# Maximum atomic spin moments of crystals that contain aluminium

The values in the table were obtained from PBE calculations in SIESTA 5.4.2 and cover the maximum atomic spin moments of 20 crystals that contain aluminium. All structures used here had first been relaxed with PBEsol. The mean atomic mass in the table was not a result of the calculations but followed from the formula of each crystal.

| crystal | structure | mean atomic mass (u) | max. spin moment of an atom (μB) |
|---|---|---|---|
| AlFe3AuB7 | Pm | 38.9 | 0.1 |
| ScTiAlBiO6 | R3 | 42.5 | 0.2 |
| Al2CoIr | P4/mmm | 76.3 | 0.3 |
| TiAlBi2O6 | Amm2 | 58.9 | 0.4 |
| Al6Co2NiCuPt2 | Pmm2 | 66.0 | 0.6 |
| La2AlRuO6 | I4/m | 50.2 | 0.7 |
| AlCoNi | I4mm | 48.2 | 0.7 |
| AlFe | CsCl type | 41.4 | 0.8 |
| TiAl3O6 | R3 | 22.5 | 0.9 |
| YTiAl2O6 | R32 | 28.7 | 1.0 |
| Al3CoIr4 | P3m1 | 113.6 | 1.0 |
| Al3CoRh4 | P3m1 | 68.9 | 1.1 |
| La2VAlO6 | P4/mmm | 45.2 | 1.5 |
| Al2Co2Cu3 | R3m | 51.8 | 1.7 |
| AlFe2 | P6/mmm | 46.2 | 2.0 |
| MnAlFe2 | Heusler | 48.4 | 2.1 |
| V3Al3P8 | R3 | 34.4 | 2.5 |
| Ti4Ta2CrAlC4 | P-3m1 | 56.7 | 2.6 |
| MnAl2ReSn2 | P-4m2 | 88.8 | 2.8 |
| MnAl2CoPt4 | R-3m | 118.5 | 3.7 |

In this table, the maximum atomic spin moment and the mean atomic mass showed no clear relation. A mean maximum atomic spin moment of 2.9 μB was found for the 3 crystals that contain manganese, and one of 1.1 μB for all others.